### Surface energy and density of states near the Fermi level computed for films with (110) faces

We calculated the surface energy and density of states near the Fermi level of 14 films with (110) faces with r2SCAN, using the unnamed plane-wave code. The results are listed below.

| crystal | crystal structure | film | surface energy (J/m²) | DOS within 0.2 eV of the Fermi level (states/eV per atom) |
|---|---|---|---|---|
| MgTi(110) | CsCl type | 11.8 Å | 1.5 | 1.38 |
| CuSe(110) | zinc blende | 3.8 Å | 0.5 | 1.02 |
| Sc5NiAg4(110) | P4/mmm | 4.6 Å | 1.2 | 1.00 |
| ThS(110) | rock salt | 10.0 Å | 1.3 | 0.88 |
| LaPt2Si2(110) | P4/nmm | 6.4 Å | 1.3 | 0.58 |
| TiRu2Si(110) | Heusler | 6.3 Å | 2.7 | 0.56 |
| ZrSi2(110) | Fddd | 6.6 Å | 2.0 | 0.53 |
| Li(110) | fcc | 6.1 Å | 0.5 | 0.53 |
| ThSi2(110) | I4_1/amd | 4.3 Å | 1.1 | 0.52 |
| AlCoAg(110) | I4mm | 12.2 Å | 1.7 | 0.51 |
| GaIn(110) | CsCl type | 10.0 Å | 0.3 | 0.43 |
| BeNi(110) | CsCl type | 5.5 Å | 2.5 | 0.41 |
| HfTaNbC3(110) | I4mm | 4.5 Å | 1.9 | 0.37 |
| LaC2(110) | I4/mmm | 16.8 Å | 0.7 | 0.33 |

The density of states near the Fermi level is highest for MgTi(110), at 1.38 states/eV per atom, and lowest for LaC2(110), at 0.33 states/eV per atom. No clear trend links the surface energy to the density of states near the Fermi level across these crystals.